Calculated distance to the site's neighbours and maximum gap near the Fermi level of point defects in crystals that contain silicon

We calculated the distance to the site's neighbours and maximum gap near the Fermi level of 14 point defects in crystals that contain silicon. The method was PBEsol, and the runs were done in the unnamed plane-wave code.

\begin{tabular}{lrrrr}
\hline
crystal & crystal structure & defect & mean distance to neighbours (Å) & max. gap near the Fermi level (eV) \\
\hline
Sr3SiO & Pnma & 12.5\% P & 2.78 & 0.4 \\
CdSiP2 & I-42d & Te-doped, cell of 32 atoms & 2.72 & 1.1 \\
MgCdSi2As4 & I-4 & Sn-doped, cell of 40 atoms & 2.66 & 0.6 \\
Si5Ge7 & C2 & 20\% Ga & 2.42 & 0.3 \\
Si9Ge5 & R3m & P-doped, cell of 42 atoms & 2.38 & 0.4 \\
MgSiN2 & Pna2\_1 & 12.5\% Se & 2.38 & 1.9 \\
SiGeSn2O8 & Cmm2 & In-doped, cell of 48 atoms & 2.11 & 1.5 \\
SnSiO4 & I-4 & Bi-doped, cell of 30 atoms & 2.10 & 1.9 \\
Si2Ge & P3m1 & B-doped, cell of 54 atoms & 2.08 & 0.4 \\
SiO2 & rutile & Au-doped, cell of 48 atoms & 1.99 & 2.9 \\
SiGe3O8 & C2/m & Ga-doped, cell of 48 atoms & 1.94 & 2.2 \\
Ga4SiSnO10 & Amm2 & 3.33\% N & 1.93 & 1.4 \\
HfSiO4 & I4\_1/amd & W-doped, cell of 48 atoms & 1.86 & 3.2 \\
TiSi2O6 & C222 & 4.17\% N & 1.68 & 2.8 \\
\hline
\end{tabular}

W-doped HfSiO4 has the largest maximum gap near the Fermi level here, 3.2 eV. Si5Ge7 with 20% Ga has the smallest, 0.3 eV. Put the distance to the site's neighbours next to the maximum gap near the Fermi level. Where the distance to the site's neighbours is larger, the maximum gap near the Fermi level is mostly smaller. Compare MgSiN2 with 12.5% Se with B-doped Si2Ge. The distance to the site's neighbours is 2.38 Å for MgSiN2 with 12.5% Se and 2.08 Å for B-doped Si2Ge. The maximum gap near the Fermi level is 1.9 eV for MgSiN2 with 12.5% Se and 0.4 eV for B-doped Si2Ge. So here the trend breaks, since the maximum gap near the Fermi level of MgSiN2 with 12.5% Se is larger. Here is another exception. Te-doped CdSiP2 has the larger distance to the site's neighbours, 2.72 Å against 2.38 Å for P-doped Si9Ge5. Still, its maximum gap near the Fermi level is larger: 1.1 eV against 0.4 eV.